Films that contain sodium compared by electron affinity, minimum direct gap and ionisation energy

We ran PBEsol calculations in Quantum ESPRESSO 7.5 for 13 films that contain sodium, and the table gives their electron affinity, minimum direct gap and ionisation energy.

```
crystal,crystal structure,film,electron affinity (eV),minimum direct gap (eV),ionisation energy (eV)
NaAsBrF5(001),–,"8 Å, Br at the surface",4.50,2.92,7.41
Na3PTeS3(001),–,"14 Å, Te at the surface",4.01,1.63,5.64
NaBiSe2(11-20),R3m,7.4 Å,3.69,1.47,5.15
Na2PdC2(11-20),P-3m1,6.7 Å,3.46,0.53,3.99
Na3Cu2F5(110),I4/mmm,9.5 Å,3.43,0.60,4.03
Na3Li3I2Cl4(110),P2/m,10.4 Å,2.54,3.30,5.84
Na3AlGeSe(010),Ima2,20.6 Å,2.20,0.65,2.63
NaHS(100),–,"11 Å, Na at the surface",2.00,2.99,4.99
Na4H2ICl(11-20),–,"7 Å, I at the surface",1.98,3.40,5.27
NaLiH4N2(010),Fdd2,6.3 Å,1.64,2.25,3.90
NaLiCl2(110),–,"7 Å, Na at the surface",1.45,4.56,6.01
NaF(001),rock salt,9.3 Å,1.11,5.70,6.81
NaBH4(001),P4_2/nmc,8.7 Å,0.93,5.79,6.73
```

NaAsBrF5(001) tops the table in electron affinity with 4.50 eV, while NaBH4(001) comes last with 0.93 eV. The electron affinity and the minimum direct gap tend to move in opposite directions: a larger electron affinity usually comes with a smaller minimum direct gap. Compare NaAsBrF5(001) with Na3Cu2F5(110). With 4.50 eV, NaAsBrF5(001) has a larger electron affinity than Na3Cu2F5(110) (3.43 eV), and still its minimum direct gap of 2.92 eV is larger than that of Na3Cu2F5(110), which is 0.60 eV. Of the crystals in the table, 4 contain hydrogen. Their mean electron affinity is 1.64 eV, and that of the others is 2.93 eV.